This table holds calculated minimum direct gap and formation energy for 11 crystals of three elements. The calculations were done in Quantum ESPRESSO at the PBE+D3(BJ) level. The mean atomic mass in the table is not a result of the calculations. It follows directly from the formula.

| crystal | structure | minimum direct gap (eV) | mean atomic mass (u) | formation energy (eV/atom) |
|---|---|---|---|---|
| CaMgCl4 | C2/m | 5.06 | 34 | -2.2612 |
| Si3GeO8 | Cmmm | 3.80 | 24 | -2.4518 |
| Al2SeS | P-3m1 | 2.37 | 41 | -0.7803 |
| Cs2HgTe | Heusler | 2.02 | 149 | -0.7769 |
| MgSnO2 | Pm | 1.76 | 44 | -1.8469 |
| RbPbBr3 | cubic perovskite | 1.60 | 106 | -1.4384 |
| MgB2I8 | P-3m1 | 0.91 | 96 | -0.3959 |
| Bi2IBr | Cm | 0.42 | 156 | -0.5589 |
| AuSO3 | P2_1/m | 0.39 | 55 | -0.3859 |
| GaIn3Se4 | P3m1 | 0.32 | 91 | -0.4796 |
| As2Te2Se | R-3m | 0.24 | 97 | -0.0657 |

No crystal in the table exceeds the minimum direct gap of CaMgCl4, which is 5.06 eV, and none falls below that of As2Te2Se, which is 0.24 eV. In most cases, the crystals with a higher formation energy are those with a smaller minimum direct gap. One exception is Al2SeS. Its formation energy is higher than that of MgSnO2 (-0.7803 eV/atom against -1.8469 eV/atom), and still its minimum direct gap, at 2.37 eV, is larger than that of MgSnO2, at 1.76 eV.